This table lists the density, volume per atom and formation energy of 9 crystals of space group C2/m, which I calculated with WC in SIESTA 5.4.2.

```
crystal     density (g/cm³)  volume per atom (Å³)  formation energy (eV/atom)
Ag3W5                  15.9                16.209                        0.63
ZrPtSn2Se8              6.2                25.836                       −0.58
Ga2O3                   5.8                10.701                       −2.00
NaCu3Ru2S6              4.4                19.103                       −0.28
ZrHfC2                  9.7                12.571                       −1.05
ZrHfN2                 10.5                11.720                       −2.16
SnPb5Se6                7.9                28.555                       −0.57
Mn3Cd2O8                5.9                11.115                       −1.77
NaSc2AgO4               4.9                11.991                       −2.68
```

The formation energy ranges from −2.68 eV/atom for NaSc2AgO4 up to 0.63 eV/atom for Ag3W5. I see a tendency for crystals with a larger volume per atom to have a higher formation energy too, with some exceptions. Compare ZrPtSn2Se8 with Ag3W5. With 25.836 Å³ against 16.209 Å³, ZrPtSn2Se8 has a larger volume per atom, yet its formation energy of −0.58 eV/atom is lower than the 0.63 eV/atom of Ag3W5. For the 3 crystals that contain oxygen, the formation energy averages −2.15 eV/atom, against −0.67 eV/atom for the remaining ones.